This page collects calculated formation energy, elastic constant C44, Debye temperature and Young's modulus for 14 crystals that contain indium. The calculations used PET-MAD-S 1.6 in UPET.

```
crystal              formation energy (eV/atom)  C44 (GPa)  elastic Debye temperature (K)  Young's modulus (GPa)
YInN2 (P4/mmm)                          -0.9567      105.0                          538.5                  263.2
Ti4AlInC2 (P-6m2)                       -0.8245      104.9                          606.8                  247.6
InP (rock salt)                         -0.1002       43.6                          350.4                  122.7
VInC2 (R3m)                              0.5356       31.2                          391.1                  121.3
AlInS3 (R3c)                            -0.9739       35.2                          397.1                  108.6
Ga4InAsP4 (R3m)                         -0.4526       37.2                          363.3                  106.5
YSc2InAs4 (I4/mmm)                      -1.1939       30.8                          316.6                  101.6
Al3In2As2P3 (R3m)                       -0.5414       31.9                          352.8                   92.6
Al3In2As3P2 (R3m)                       -0.5164       31.4                          337.0                   90.5
In4SbP3 (P-43m)                         -0.2944       35.1                          252.5                   69.3
In3As2P (P3m1)                          -0.3734       22.3                          242.9                   67.2
In4Au3P7 (R3m)                          -0.0464       13.0                          204.3                   53.6
InCuSe2 (P3m1)                          -0.4946       11.3                          207.4                   49.8
LiIn3Sb2Te2 (P-4m2)                     -0.5121       19.2                          178.7                   40.7
```

Crystals with a higher Young's modulus mostly have a higher Debye temperature as well. Compare InP (Young's modulus 122.7 GPa, Debye temperature 350.4 K) with AlInS3 (Young's modulus 108.6 GPa, Debye temperature 397.1 K). Here the crystal with the higher Young's modulus has the lower Debye temperature. The highest Young's modulus in the table belongs to YInN2, at 263.2 GPa. The lowest belongs to LiIn3Sb2Te2, at 40.7 GPa.